Calculated volume per atom, density of states near the Fermi level and net spin moment per atom of crystals that contain europium

Values: volume per atom, density of states near the Fermi level and net spin moment per atom of 13 crystals that contain europium, obtained from PBEsol calculations run in VASP. The column of mean atomic mass is taken from the formula alone.

\begin{tabular}{lrrrr}
\hline
crystal & volume per atom (Å³) & mean atomic mass (u) & DOS within 0.2 eV of the Fermi level (states/eV per atom) & net moment per atom (μB) \\
\hline
Eu3Ga (Fm-3m) & 27.24 & 131.4 & 0.98 & 5.491 \\
Li2Eu (cubic Laves) & 26.57 & 55.3 & 0.91 & 2.554 \\
EuZnSb (P6\_3/mmc) & 24.30 & 113.0 & 1.09 & 2.400 \\
EuZnSn (Immm) & 23.76 & 112.0 & 1.42 & 2.352 \\
EuLuCl6 (P-6) & 23.17 & 67.5 & 0.95 & 0.750 \\
Eu2AlPd2 (Fdd2) & 21.91 & 108.7 & 1.90 & 2.780 \\
EuAl2Si2 (P-3m1) & 20.57 & 52.4 & 1.15 & 1.371 \\
EuZnSi (Immm) & 20.53 & 81.8 & 1.70 & 2.325 \\
SrEuGa8 (C2/m) & 20.08 & 79.7 & 0.35 & 0.687 \\
BaEuNi4P4 (C2/m) & 16.48 & 64.8 & 0.88 & 0.696 \\
EuMn2P2 (P-3m1) & 16.34 & 64.8 & 0.87 & 2.074 \\
SrEuTi2O6 (I-42m) & 11.67 & 43.1 & 1.07 & 0.681 \\
LaEuMn2O6 (P4/mmm) & 11.12 & 49.7 & 1.25 & 1.335 \\
\hline
\end{tabular}

The largest net spin moment per atom belongs to Eu3Ga (5.491 μB), the smallest to SrEuTi2O6 (0.681 μB). Crystals with a larger net spin moment per atom mostly have a larger volume per atom as well. EuZnSi goes against this: its net spin moment per atom is larger than that of EuLuCl6 (2.325 μB against 0.750 μB), yet its volume per atom is smaller (20.53 Å³ against 23.17 Å³). A further exception concerns LaEuMn2O6 and SrEuGa8. Although the net spin moment per atom of LaEuMn2O6 is larger (1.335 μB against 0.687 μB), its volume per atom is smaller (11.12 Å³ against 20.08 Å³). With net spin moment per atom 0.687 μB for SrEuGa8 and 0.681 μB for SrEuTi2O6, the two are close, yet their volumes per atom differ clearly: 20.08 Å³ against 11.67 Å³.